**Films with (10-10) faces: calculated mean nearest-neighbour distance and density of states near the Fermi level**

The values in the table below are the mean nearest-neighbour distance and density of states near the Fermi level of 9 films with (10-10) faces, calculated with PBE using SIESTA.

| crystal | crystal structure | film | mean nearest-neighbour distance (Å) | DOS within 0.2 eV of the Fermi level (states/eV per atom) |
|---|---|---|---|---|
| Ta3W2N5(10-10) | – | 8 Å, W at the surface | 2.07 | 0.73 |
| Hf2TiCN2(10-10) | P-3m1 | 8.3 Å | 2.09 | 0.42 |
| Ta3Nb2N5(10-10) | – | 8 Å, Nb at the surface | 2.09 | 0.46 |
| Ta2GaC(10-10) | – | 8 Å, Ga at the surface | 2.29 | 0.57 |
| AuS(10-10) | – | 10 Å, S at the surface | 2.41 | 0.82 |
| W3Mo3Ge4P2(10-10) | – | 8 Å, P at the surface | 2.50 | 0.86 |
| CuPt(10-10) | R-3m | 3.9 Å | 2.57 | 0.81 |
| PtRh(10-10) | R-3m | 4.7 Å | 2.60 | 1.97 |
| GaSe(10-10) | NiAs type | 13.3 Å | 2.75 | 0.37 |

Between the mean nearest-neighbour distance and the density of states near the Fermi level I can see no clear relation in this table. No crystal in the table has a mean nearest-neighbour distance above that of GaSe(10-10), which is 2.75 Å, or below that of Ta3W2N5(10-10), which is 2.07 Å.